Using CP2K with LDA, the electron affinity, ionisation energy and band gap were calculated for 8 films with (001) faces. The table below shows what came out. The atomic positions and cell shapes come from an earlier relaxation with PBEsol.

\begin{tabular}{lrrrrr}
\hline
crystal & crystal structure & film & electron affinity (eV) & ionisation energy (eV) & band gap (eV) \\
\hline
K2MnF4(001) & I4/mmm & 6.6 Å & 1.347 & 2.31 & 1.0 \\
RbCl(001) & rock salt & 13.1 Å & 1.665 & 6.22 & 4.6 \\
Sc2SnO5(001) & Cmcm & 10.4 Å & 2.470 & 5.68 & 3.2 \\
ZrO2(001) & P4\_2/mnm & 8.1 Å & 2.541 & 5.50 & 3.0 \\
Sc2GaN3(001) & I4/mmm & 13.2 Å & 3.696 & 3.87 & 0.2 \\
NaScSi2O6(001) & C2/c & 7.7 Å & 4.180 & 5.84 & 1.7 \\
SnTe2(001) & Pa-3 & 14.9 Å & 4.260 & 4.48 & 0.2 \\
BiVO4(001) & I4\_1/a & 8.7 Å & 5.614 & 7.48 & 1.9 \\
\hline
\end{tabular}

- The ionisation energy spans a range from 2.31 eV for K2MnF4(001) up to 7.48 eV for BiVO4(001). These are the lowest and highest values in the table.
- There is a tendency in the table: where the ionisation energy is higher, the band gap is usually larger as well. It is a tendency, not a strict law, so some crystals may not follow it.
- We can see an exception when we compare NaScSi2O6(001) with ZrO2(001). NaScSi2O6(001) has the higher ionisation energy (5.84 eV against 5.50 eV), and yet its band gap of 1.7 eV is smaller than the 3.0 eV of ZrO2(001).
- Let us look at one more case that does not follow the pattern. For BiVO4(001) the ionisation energy is 7.48 eV and for Sc2SnO5(001) it is 5.68 eV, so BiVO4(001) has the higher ionisation energy. Even so, its band gap of 1.9 eV is smaller than the value of 3.2 eV for Sc2SnO5(001).
- On average, the ionisation energy is 6.12 eV for the 4 crystals that contain oxygen and 4.22 eV for all the others.